Crystals of space group P2_1/c, with calculated formation energy, maximum atomic spin moment and volume per atom

Values of formation energy, maximum atomic spin moment and volume per atom for 7 crystals of space group P2_1/c. They were calculated in VASP with PBE+U. The mean atomic mass is not a calculated result. It follows from the formula.

| crystal | formation energy (eV/atom) | max. spin moment of an atom (μB) | volume per atom (Å³) | mean atomic mass (u) |
|---|---|---|---|---|
| V2NiP2O10 | -2.48 | 1.8 | 11.7 | 25.5 |
| Mn3P2O10 | -2.27 | 4.0 | 11.8 | 25.8 |
| Mg3CoGe2O8 | -2.48 | 2.7 | 11.3 | 28.9 |
| Mn2Fe2PbO8 | -1.62 | 4.2 | 12.4 | 42.8 |
| Sr2FeWO6 | -2.68 | 3.7 | 13.2 | 51.1 |
| Ba2VO4 | -2.97 | 0.9 | 18.0 | 55.7 |
| FeOs2O6 | -1.48 | 4.2 | 11.0 | 59.1 |

FeOs2O6 has the highest formation energy in the table, -1.48 eV/atom. Ba2VO4 has the lowest formation energy, -2.97 eV/atom. There is a tendency here. Crystals with a higher formation energy usually have a larger maximum atomic spin moment. Compare V2NiP2O10 with Sr2FeWO6. V2NiP2O10 has the higher formation energy (-2.48 eV/atom against -2.68 eV/atom), but its maximum atomic spin moment is smaller (1.8 μB against 3.7 μB). The 3 crystals that contain iron have a mean formation energy of -1.93 eV/atom. The others have a mean formation energy of -2.55 eV/atom.